### The volume per atom and density of crystals that contain lithium

For 7 crystals that contain lithium, the volume per atom and density were calculated with MACE-MPA-0 using MACE and are given below. The column of mean atomic mass is derived from the formula alone.

```
crystal,volume per atom (Å³),mean atomic mass (u),density (g/cm³)
NaLiTi2O4 (C2/m),10.288,23.71,3.8
Li2ZnO2 (P2_1/c),11.001,22.25,3.4
CaLiNbSnO6 (F-43m),13.055,35.46,4.5
Li3P (P6_3/mmc),14.792,12.95,1.5
Li4Zn4AsP3 (P-43m),16.341,38.09,3.9
Li2ZnCdP2 (R3m),17.518,42.27,4.0
Ba2LiScO4 (P4/mmm),17.643,48.82,4.6
```

In most cases, the mean atomic mass is higher where the volume per atom is larger. Compared with NaLiTi2O4, Li3P has a larger volume per atom, 14.792 Å³ against 10.288 Å³, and nevertheless a lower mean atomic mass, 12.95 u against 23.71 u. Averaged over the 4 crystals that contain oxygen, the volume per atom is 12.997 Å³. The remaining crystals average 16.217 Å³. Ba2LiScO4 has the largest volume per atom in the table at 17.643 Å³, while NaLiTi2O4 has the smallest at 10.288 Å³.